Calculated volume per atom, formation energy and density across crystals of space group Pmmm

Using PBEsol in VASP, we calculated the volume per atom, formation energy and density of 12 crystals of space group Pmmm, and the results are listed below. The column for mean atomic mass is taken from the formula of each crystal, not from the calculations.

```
crystal      volume per atom (Å³)  formation energy (eV/atom)  mean atomic mass (u)  density (g/cm³)
Ge3SnO8                    10.150                     -1.7292                  38.7              6.3
TiNb7N8                    10.350                     -1.3099                  50.6              8.1
SrCaMn2O5                  11.796                     -2.3145                  35.3              5.0
Al8Co3Ir5                  12.628                     -0.8299                  84.6             11.1
ReW2TeO12                  13.802                     -1.6887                  54.6              6.6
Y3InN4                     13.907                     -1.3698                  54.7              6.5
Ti2NbVPdSi3                14.112                     -0.5372                  53.8              6.3
TaRu2W                     15.043                     -0.0447                 141.7             15.6
Ta2AlIr                    15.858                     -0.4317                 145.3             15.2
ZrHf3Si4                   17.120                     -0.5655                  92.4              9.0
Hf4AlGa3                   17.813                     -0.4221                 118.8             11.1
CaZn2SbP                   22.155                     -0.3843                  64.7              4.9
```

In most cases, the crystals with a higher density also show a higher mean atomic mass. Counterexample: TiNb7N8, density 8.1 g/cm³, mean atomic mass 50.6 u, against CaZn2SbP, density 4.9 g/cm³, mean atomic mass 64.7 u. The density is higher for TiNb7N8, the mean atomic mass lower. CaZn2SbP has the heavier atoms, yet it is less dense than TiNb7N8. Its atoms take up more room, 22.155 Å³ per atom compared with 10.350 Å³, and that fully accounts for the result, because density is mean atomic mass over volume per atom. On average, the density is 12.5 g/cm³ for the 3 crystals that contain aluminium, and 7.6 g/cm³ for the others. Of all entries, TaRu2W has the highest density at 15.6 g/cm³, and CaZn2SbP has the lowest density at 4.9 g/cm³.

Keep in mind that a calculation like this cannot show whether each crystal can be made. Some are known only on paper.